Survey of lattice parameter a, elastic constant C11 and minimum optical phonon frequency across crystals of space group P3m1 that contain platinum

This section reports calculated lattice parameter a, elastic constant C11 and minimum optical phonon frequency for 10 crystals of space group P3m1 that contain platinum. All values come from PBEsol calculations carried out in the unnamed plane-wave code.

\begin{tabular}{lrrr}
\hline
crystal & a (Å) & C11 (GPa) & min. optical phonon at Γ (cm⁻¹) \\
\hline
CuPtIrRu & 2.70 & 508.6 & 60.6 \\
Cu3AgPt2 & 2.70 & 344.9 & 39.1 \\
Pt2RhIr & 2.73 & 508.1 & 56.6 \\
AlCuPt2 & 2.77 & 323.2 & 54.1 \\
AlCuPt & 2.80 & 239.6 & 86.6 \\
Al2CuPt & 2.84 & 182.8 & 80.6 \\
TiAl2Pt & 2.87 & 195.7 & 92.4 \\
Ti2AlPt & 2.89 & 210.1 & 96.0 \\
Al3NiPt & 4.11 & 245.3 & 148.9 \\
Al3CuPt & 4.20 & 220.5 & 115.4 \\
\hline
\end{tabular}

The elastic constant C11 and the lattice parameter a broadly move in opposite directions: entries whose elastic constant C11 is higher mostly have a lattice parameter a that is smaller. An exception is Al3NiPt compared with Al2CuPt: although the elastic constant C11 of Al3NiPt is higher (245.3 GPa against 182.8 GPa), its lattice parameter a is larger (4.11 Å against 2.84 Å). If the table is divided according to whether the crystals contain aluminium, the 7 that do have a mean elastic constant C11 of 231.0 GPa and the rest 453.9 GPa.